# Computed melting point and maximum zone-centre phonon frequency without LO shift for a set of crystals with the cubic Laves structure

For 9 crystals with the cubic Laves structure, the melting point and maximum zone-centre phonon frequency without LO shift were calculated with PBEsol in VASP and are given in the table. Melting points come from a machine-learned potential, with a correction to PBEsol.

```
crystal  melting point (K)  max. phonon at Γ, no LO shift (cm⁻¹)
ScAl2               1634.1                                474.32
YAl2                1792.5                                397.81
CaAl2               1432.9                                360.05
ZrMo2               2121.4                                335.36
LaAl2               1668.3                                329.50
MgCu2               1167.2                                314.10
HfZn2               1340.9                                287.38
MgZn2                832.4                                276.82
ZrZn2               1391.8                                275.80
```

Melting point and maximum zone-centre phonon frequency without LO shift tend to rise together in this table. Compare ZrMo2 with ScAl2: melting point 2121.4 K against 1634.1 K, maximum zone-centre phonon frequency without LO shift 335.36 cm⁻¹ against 474.32 cm⁻¹. The melting point of ZrMo2 is higher, yet its maximum zone-centre phonon frequency without LO shift is lower.